**Calculated distance to the site's neighbours and change in volume per atom for point defects in crystals that contain tin**

Below you'll find distance to the site's neighbours and change in volume per atom for 19 point defects in crystals that contain tin. These are calculated values (PET-OMat-S, run in UPET).

| crystal | crystal structure | defect | mean distance to neighbours (Å) | change in volume (%) |
|---|---|---|---|---|
| Li2Sn5 | P4/mbm | 5% Bi | 3.14 | 1.265 |
| Ge2Sn4Te5Se | P3m1 | Ag-doped, cell of 36 atoms | 3.13 | −1.835 |
| SnTe | rock salt | Sb-doped, cell of 32 atoms | 3.11 | −0.758 |
| Sn | P6_3/mmc | 3.12% Sb | 2.94 | 0.715 |
| CuAgSn | I4/mmm | 25% Au | 2.90 | 3.502 |
| Cu3Sn | Pmmn | 25% Bi | 2.87 | 3.373 |
| Ge2SnTe2Se | Cm | P-doped, cell of 24 atoms | 2.87 | −3.395 |
| CdSnAs2 | I-42d | Bi-doped, cell of 32 atoms | 2.81 | 1.239 |
| SiGe2Sn | P3m1 | 12.5% Bi | 2.76 | 1.167 |
| CdSnB4 | Pmmm | 12.5% As | 2.72 | −1.004 |
| CuSn | NiAs type | Co-doped, cell of 32 atoms | 2.62 | −1.126 |
| Si5GeSn4 | R3m | 6.67% P | 2.55 | −0.021 |
| SiGeSn | P3m1 | 12.5% Ga | 2.46 | −2.079 |
| ZnSnO3 | R32 | Bi-doped, cell of 40 atoms | 2.35 | 3.782 |
| Na2CoSnO4 | C2/m | Sb-doped, cell of 32 atoms | 2.31 | 4.760 |
| SiGe6Sn | P3m1 | B-doped, cell of 32 atoms | 2.21 | −2.820 |
| SnPb2O4 | P4_2/mbc | Ta-doped, cell of 28 atoms | 2.03 | −0.795 |
| Si3SnO8 | P2/m | 12.5% N | 1.98 | 1.627 |
| Zn2Sn3O8 | P6_3mc | Ga-doped, cell of 26 atoms | 1.97 | 0.423 |

The largest distance to the site's neighbours here belongs to Li2Sn5 with 5% Bi, at 3.14 Å. The smallest distance to the site's neighbours belongs to Ga-doped Zn2Sn3O8, at 1.97 Å. I don't see any clear relation between the change in volume per atom and the distance to the site's neighbours in this table. Split the table by whether the crystals contain oxygen: the 5 that do average 2.13 Å in distance to the site's neighbours, the others 2.79 Å.